# Calculated surface energy and mean nearest-neighbour distance for films that contain rhodium

What follows is a table of 9 films that contain rhodium with their surface energy and mean nearest-neighbour distance. None of the values is measured. All were calculated at the CHGNet 0.3.0 level using the chgnet package.

\begin{tabular}{lrrrr}
\hline
crystal & crystal structure & film & surface energy (J/m²) & mean nearest-neighbour distance (Å) \\
\hline
MnRhP4(110) & P2/m & 9.7 Å & 0.428 & 2.2491 \\
CoRh(11-20) & R-3m & 5.3 Å & 1.771 & 2.4492 \\
RhGe(001) & Pnma & 12.9 Å & 0.790 & 2.4914 \\
NdRh2Si2(100) & I4/mmm & 8.0 Å & 0.963 & 2.5400 \\
MnRh2Ge(110) & Heusler & 6.4 Å & 0.819 & 2.5684 \\
Rh3Te4(001) & C2/m & 5.9 Å & 0.544 & 2.5871 \\
PtRh(11-20) & R-3m & 5.5 Å & 1.576 & 2.6558 \\
RhPb(10-10) & P6/mmm & 6.5 Å & 0.787 & 2.6928 \\
Hf2VRh(110) & P4/mmm & 9.1 Å & 1.224 & 2.7532 \\
\hline
\end{tabular}

Of all the crystals listed, CoRh(11-20) has the highest surface energy (1.771 J/m²) and MnRhP4(110) the lowest (0.428 J/m²). In this set, the surface energy does not follow the mean nearest-neighbour distance in any recognisable way.